Calculations with SCAN in GPAW have given us the densities of states near the Fermi level of 11 crystals that contain platinum, which are set out in the table below. The geometries entering these calculations come from an earlier relaxation with r2SCAN. We list the mean atomic mass only for reference, since it follows from the chemical formula and not from the calculations.

```
crystal        structure  DOS within 0.2 eV of the Fermi level (states/eV per atom)  mean atomic mass (u)
PtRu             WC type                                                        1.3                   148
TiNb2Cu6Pt          P4mm                                                        0.8                    81
PtTe           NiAs type                                                        0.5                   161
PtW                 Pmma                                                        0.5                   189
HfPt3Si4              Pm                                                        0.4                   110
Cu2Pt             P2_1/m                                                        0.4                   107
PtSiPb      half-Heusler                                                        0.4                   143
Cu2Pt        cubic Laves                                                        0.3                   107
NiPtIr2Si4            Pm                                                        0.2                    94
Al3Pt2             P-3m1                                                        0.2                    94
LuPtBi      half-Heusler                                                        0.1                   193
```

As far as this table shows, the density of states near the Fermi level and the mean atomic mass vary independently of each other. The highest density of states near the Fermi level in the table belongs to PtRu (1.3 states/eV per atom), and the lowest to LuPtBi (0.1 states/eV per atom).